# Distance to the site's neighbours and substitution energy of bismuth-doped crystals

Each row holds one of 10 bismuth-doped crystals, together with its distance to the site's neighbours and substitution energy. The values come from rev-vdW-DF2 calculations run in VASP 6.6.1.

```
crystal    crystal structure                                                                defect  mean distance to neighbours (Å)  substitution energy (eV)
Sb2S3                   Pnma                                            Bi-doped, cell of 40 atoms                           3.0909                      1.97
ZrHfSe4                P-3m1                                            Bi-doped, cell of 36 atoms                           3.0358                      2.60
TiS2               CdI2 type    Bi-doped, +1% biaxial strain in the (0001) plane, cell of 27 atoms                           2.6586                      4.70
Al4TeSe2S               P3m1                                            Bi-doped, cell of 32 atoms                           2.6860                      2.87
Sn2PbO3               P4/nmm                                            Bi-doped, cell of 24 atoms                           2.2842                      1.40
SnSeS                   P3m1                                            Bi-doped, cell of 24 atoms                           2.7605                      0.99
Ga2TeSe               P6_3mc  Bi-doped, +0.8% biaxial strain in the (0001) plane, cell of 32 atoms                           2.7156                      1.30
WMoTe2Se2               P3m1                                            Bi-doped, cell of 36 atoms                           2.9027                      1.51
TiPtSe2S2              P-3m1                                            Bi-doped, cell of 24 atoms                           2.9346                      1.94
MoTeSe                P6_3mc                                            Bi-doped, cell of 24 atoms                           2.8906                      1.32
```

No clear connection between distance to the site's neighbours and substitution energy can be seen in these data. For Bi-doped Al4TeSe2S the distance to the site's neighbours is 2.6860 Å, for Bi-doped Ga2TeSe it is 2.7156 Å, almost the same. The substitution energy differs clearly, with 2.87 eV for Bi-doped Al4TeSe2S and 1.30 eV for Bi-doped Ga2TeSe. Defect energies refer to atoms exchanged with the pure elements, and every defect is neutral.